For 9 point defects in crystals that contain carbon, the following table gives the defect formation energy and maximum gap near the Fermi level as calculated with PBEsol in SIESTA.

```
crystal	crystal structure	defect	defect formation energy (eV)	max. gap near the Fermi level (eV)
VInC2	R3m	F interstitial, cell of 29 atoms	-0.824	0.8
SiC	P6_3mc	Si vacancy (site 3 of 3), cell of 47 atoms	7.420	0.5
BC2N	P222_1	N interstitial, −0.8% biaxial strain in the (010) plane, cell of 65 atoms	7.779	0.9
NiCO3	R-3c	H interstitial, cell of 41 atoms	1.175	1.2
Na2PdC2	P-3m1	Pd-on-Na antisite, −2% biaxial strain in the (0001) plane, cell of 30 atoms	2.179	0.5
GeSiC2	R3m	C-on-Si antisite, cell of 28 atoms	3.486	1.3
SnC	I-4m2	H interstitial, −1.5% biaxial strain in the (001) plane, cell of 33 atoms	1.969	0.5
SrC2	I4/mmm	H interstitial, cell of 25 atoms	0.270	1.3
TiSiC2	P6_3mc	Si-on-C antisite (next to 3 Si and 1 Ti), cell of 32 atoms	2.034	0.3
```

Looking down the defect formation energy column, the largest value belongs to the N interstitial in BC2N (7.779 eV) and the smallest to the F interstitial in VInC2 (-0.824 eV). The defect formation energy does not follow the maximum gap near the Fermi level in any obvious way across this set of crystals.

The defect energies are for neutral defects, with atoms exchanged with the pure elements.